# Elastic constant C44 and shear modulus of crystals of two elements

Quantum ESPRESSO 7.5 was used with PBEsol for all entries. The table holds elastic constant C44 and shear modulus. It covers 12 crystals of two elements.

```json
[
  {"crystal": "Hg2Ge (antifluorite)", "C44 (GPa)": 0.8, "shear modulus (GPa)": 2},
  {"crystal": "GePb2 (fluorite)", "C44 (GPa)": 4.7, "shear modulus (GPa)": 6},
  {"crystal": "CsF (rock salt)", "C44 (GPa)": 7.6, "shear modulus (GPa)": 11},
  {"crystal": "Ag2S (antifluorite)", "C44 (GPa)": 16.3, "shear modulus (GPa)": 10},
  {"crystal": "SrSe (rock salt)", "C44 (GPa)": 21.4, "shear modulus (GPa)": 29},
  {"crystal": "RhPb (P6/mmm)", "C44 (GPa)": 52.5, "shear modulus (GPa)": 60},
  {"crystal": "RuTe2 (Pa-3)", "C44 (GPa)": 70.9, "shear modulus (GPa)": 84},
  {"crystal": "TlPd3 (I4/mmm)", "C44 (GPa)": 78.8, "shear modulus (GPa)": 47},
  {"crystal": "TaW (Fd-3m)", "C44 (GPa)": 79.5, "shear modulus (GPa)": 88},
  {"crystal": "MgO (zinc blende)", "C44 (GPa)": 79.7, "shear modulus (GPa)": 46},
  {"crystal": "TiGa (P4/mmm)", "C44 (GPa)": 117.4, "shear modulus (GPa)": 75},
  {"crystal": "FeCo3 (Cu3Au type)", "C44 (GPa)": 154.6, "shear modulus (GPa)": 103}
]
```

There is a trend here. Where the elastic constant C44 is higher, the shear modulus is mostly higher as well. Not every pair fits. MgO has the higher elastic constant C44, 79.7 GPa compared with 70.9 GPa for RuTe2. Its shear modulus, 46 GPa, is lower than the 84 GPa of RuTe2. The top value of the shear modulus belongs to FeCo3: 103 GPa. The bottom value belongs to Hg2Ge: 2 GPa. The elastic constant C44 of TaW is 79.5 GPa. The elastic constant C44 of MgO is 79.7 GPa, nearly the same. The shear modulus is 88 GPa for TaW and 46 GPa for MgO.